**Table of densities of states near the Fermi level for crystals that contain antimony**

Listed here are 10 crystals that contain antimony together with their densities of states near the Fermi level, which were obtained from PBEsol+SOC calculations in VASP. The geometries used here come from an earlier relaxation with PBEsol. No calculation is involved in the mean atomic mass, which follows from the composition given by the formula.

```
crystal    structure  mean atomic mass (u)  DOS within 0.2 eV of the Fermi level (states/eV per atom)
CsHfSb        P4/nmm                   144                                                       1.06
SbTe3            R3m                   126                                                       0.59
CsFeSb        P4/nmm                   104                                                       1.19
Gd4BiSbO4     P4/mmm                   102                                                       0.15
CsVSb         P4/nmm                   102                                                       1.11
Gd4BiSbN4     P4/mmm                   102                                                       0.57
CoSb          P6/mmm                    90                                                       0.76
La2Be3Sb4      P-6m2                    88                                                       0.30
RbMnSb        P4/nmm                    87                                                       0.72
Ni3Sb       P6_3/mmc                    74                                                       0.77
```

Among these crystals, CsFeSb has the highest density of states near the Fermi level, 1.19 states/eV per atom, and Gd4BiSbO4 the lowest density of states near the Fermi level, 0.15 states/eV per atom. Comparing the mean atomic mass with the density of states near the Fermi level across the table reveals no systematic trend.

The crystals CsFeSb and Gd4BiSbN4 have almost the same mean atomic mass, 104 u and 102 u, but clearly different values of density of states near the Fermi level, 1.19 states/eV per atom and 0.57 states/eV per atom. Splitting the table into the 3 crystals that contain caesium and the rest gives mean values of density of states near the Fermi level of 1.12 states/eV per atom and 0.55 states/eV per atom, respectively.